Using SIESTA with vdW-DF-cx, we computed the density and mean nearest-neighbour distance of 14 crystals that contain tellurium. The table gives the values. The mean atomic mass needed no calculation beyond the formula.

| crystal | mean atomic mass (u) | density (g/cm³) | mean nearest-neighbour distance (Å) |
|---|---|---|---|
| ZnPb2Te3 (P-3m1) | 144 | 7.81 | 3.08 |
| SnTe2 (CdI2 type) | 125 | 6.57 | 3.07 |
| BiSb3Te4Se2 (Cm) | 124 | 6.53 | 2.99 |
| ScGe2SbTe5 (P3m1) | 106 | 5.99 | 2.94 |
| ZrTe (NiAs type) | 109 | 7.61 | 2.93 |
| NaGaTe2 (I4/mcm) | 87 | 5.11 | 2.87 |
| Rb2TeCl6 (Fm-3m) | 57 | 3.16 | 2.81 |
| HfSiTe (P4/nmm) | 111 | 8.51 | 2.77 |
| Hf3TeSe4S (Cm) | 112 | 7.37 | 2.63 |
| NbMoTeSe3 (P3m1) | 92 | 6.89 | 2.61 |
| AlCuTe2 (I-42d) | 86 | 5.15 | 2.61 |
| Mn4Te3Se (P4mm) | 85 | 6.88 | 2.51 |
| TaNb3TeS7 (Cm) | 68 | 5.57 | 2.49 |
| TaMo3TeS7 (Cm) | 68 | 6.01 | 2.45 |

On the whole, the mean atomic mass tended to be higher where the density was higher. ZrTe and SnTe2 went against the tendency. The density was higher for ZrTe (7.61 g/cm³) than for SnTe2 (6.57 g/cm³), while the mean atomic mass of ZrTe (109 u) was lower than that of SnTe2 (125 u).

Although the atoms of SnTe2 were heavier, it was the less dense of the two, because they took up more room: 31.51 Å³ per atom against 23.87 Å³ for ZrTe. Another case that did not fit was Mn4Te3Se compared with ScGe2SbTe5. With 6.88 g/cm³, Mn4Te3Se had the higher density of the two (ScGe2SbTe5: 5.99 g/cm³). Its mean atomic mass, however, was lower, with 85 u for Mn4Te3Se and 106 u for ScGe2SbTe5. More room per atom (29.28 Å³ for ScGe2SbTe5, 20.57 Å³ for Mn4Te3Se) explained why ScGe2SbTe5 was less dense than Mn4Te3Se even with heavier atoms. Although their densities were close, 5.99 g/cm³ for ScGe2SbTe5 and 6.01 g/cm³ for TaMo3TeS7, the mean atomic mass differed clearly: 106 u against 68 u. HfSiTe came out with the highest density, 8.51 g/cm³, while Rb2TeCl6 had the lowest density, 3.16 g/cm³.